## Mean nearest-neighbour distance and net spin moment per atom of films that contain iron

Entries: 14 films that contain iron. For each, mean nearest-neighbour distance and net spin moment per atom as calculated with PBE (VASP).

| crystal | crystal structure | film | mean nearest-neighbour distance (Å) | net moment per atom (μB) |
|---|---|---|---|---|
| MnFeTe2(11-20) | P-3m1 | 8.3 Å | 2.6304 | 1.68 |
| Fe2Ni5Ru3(110) | – | 9 Å, Fe at the surface | 2.5084 | 0.80 |
| Na2GaFe2As(100) | – | 8 Å, Ga at the surface | 2.5377 | 0.71 |
| FeCoNi(100) | I4mm | 3.7 Å | 2.3518 | 1.83 |
| Fe2Ni3(100) | C2/m | 10.8 Å | 2.4544 | 1.48 |
| AlFe(110) | CsCl type | 6.1 Å | 2.4796 | 0.81 |
| Al2Fe3Ni5(110) | – | 9 Å, Al at the surface | 2.5031 | 0.95 |
| FeCo2Pt3(010) | C2/m | 7.6 Å | 2.5624 | 1.35 |
| Fe2Sb3P(010) | – | 13 Å, P at the surface | 2.4095 | 0.16 |
| Fe2As(100) | P4/nmm | 5.5 Å | 2.4421 | 1.62 |
| FeCo(110) | CsCl type | 4.0 Å | 2.3646 | 2.25 |
| FeRh(110) | CsCl type | 4.3 Å | 2.5218 | 2.16 |
| TiAlFe2(110) | – | 8 Å, Ti at the surface | 2.4921 | 0.29 |
| Fe2SiGe(100) | P2_1 | 9.1 Å | 2.3559 | 0.63 |

Mean nearest-neighbour distance and net spin moment per atom show no consistent trend here.